Calculated band gap on the k-point mesh, formation energy and net spin moment per atom for crystals that contain titanium

For this exercise we calculated the band gap on the k-point mesh, formation energy and net spin moment per atom of 11 crystals that contain titanium with PBE+U, using VASP 6.6.1, and collected the results in the table. Gaps under 0.1 eV are given as zero.

```
crystal,structure,gap on the k-point mesh (eV),formation energy (eV/atom),net moment per atom (μB)
TiNi4SiO8,F-43m,3.14,-2.160,0.57
Ti2MnAgF11,C2/m,1.58,-3.238,0.33
EuTiB3,P2_1/m,0.00,-0.434,0.00
Li2TiCo2O5,C2,1.93,-2.262,0.30
TiVMn4O8,P1,0.73,-2.372,0.07
Ba5Ti4CrO15,Cmmm,0.00,-3.319,0.09
Ti2ZnFeO6,P1,2.19,-2.763,0.40
TiV2TlF10,Fdd2,0.00,-3.171,0.00
K6TiCrO7,Pc,2.32,-2.248,0.13
TiNiAgO4,Imma,0.00,-1.879,0.14
Li4TiV3O8,P-1,0.31,-2.626,0.19
```

No crystal in the table exceeds EuTiB3 in formation energy (-0.434 eV/atom), and none falls below Ba5Ti4CrO15 (-3.319 eV/atom). Sorting the crystals by band gap on the k-point mesh does not bring any order into the formation energy.